The electron affinity, minimum direct gap and ionisation energy of films with (110) faces

The table below lists the electron affinity, minimum direct gap and ionisation energy of 8 films with (110) faces, which we calculate with rSCAN in VASP. A relaxation with r2SCAN provides the crystal structures used here.

| crystal | crystal structure | film | electron affinity (eV) | minimum direct gap (eV) | ionisation energy (eV) |
|---|---|---|---|---|---|
| TiO2(110) | P4_2/mnm | 16.2 Å | 5.681 | 1.997 | 7.7 |
| BeSe(110) | zinc blende | 3.7 Å | 2.677 | 4.585 | 6.7 |
| MgSe(110) | zinc blende | 6.3 Å | 3.098 | 3.304 | 6.2 |
| KCl(110) | rock salt | 13.3 Å | 1.034 | 5.093 | 6.1 |
| CdO(110) | zinc blende | 7.2 Å | 5.067 | 0.864 | 5.9 |
| Si(110) | Ia-3 | 4.7 Å, H-capped | 2.906 | 2.413 | 5.3 |
| Al4CO4(110) | Cmc2_1 | 9.6 Å | 3.932 | 0.319 | 4.2 |
| Mg2Ge(110) | antifluorite | 13.5 Å | 3.440 | 0.695 | 4.1 |

In most cases, a crystal with a larger minimum direct gap has a smaller electron affinity. An exception is TiO2(110): its minimum direct gap of 1.997 eV is larger than that of Al4CO4(110) (0.319 eV), while its electron affinity of 5.681 eV is larger than that of Al4CO4(110) (3.932 eV). For the crystals that contain oxygen, 3 in number, the mean minimum direct gap is 1.060 eV, while the remaining crystals average 3.218 eV. KCl(110) has the largest minimum direct gap in the table, 5.093 eV, and Al4CO4(110) has the smallest, 0.319 eV.